Results for films with (010) faces: ionisation energy and minimum direct gap

The table lists the ionisation energy and minimum direct gap of 10 films with (010) faces, calculated with PBE in CP2K. All calculations use structures previously relaxed with PBEsol.

| crystal | crystal structure | film | ionisation energy (eV) | minimum direct gap (eV) |
|---|---|---|---|---|
| BaSr4O5(010) | Immm | 10.4 Å | 3.42 | 2.5 |
| Sc4AlInN6(010) | C2/m | 9.4 Å | 3.52 | 1.0 |
| TiO2(010) | P2_1/c | 9.7 Å | 4.13 | 1.9 |
| Si2Ge3Sn(010) | Imm2 | 12.1 Å, H-capped | 4.25 | 0.7 |
| Sc2Sb2Te5Se(010) | Cm | 8.0 Å | 4.78 | 0.3 |
| In6AsP5(010) | Cm | 18.8 Å | 5.19 | 0.9 |
| AlGa3As2P2(010) | Cm | 5.9 Å | 5.32 | 0.5 |
| Al3As2P(010) | Cc | 17.9 Å | 5.54 | 1.4 |
| AlAuS3(010) | Cc | 22.5 Å | 6.09 | 0.3 |
| KLaC2O6(010) | C2/m | 5.0 Å | 6.31 | 4.0 |

Sorting by the minimum direct gap leaves the ionisation energy without a clear pattern. Averaged over the 3 crystals that contain oxygen, the minimum direct gap is 2.8 eV, against 0.7 eV for the rest.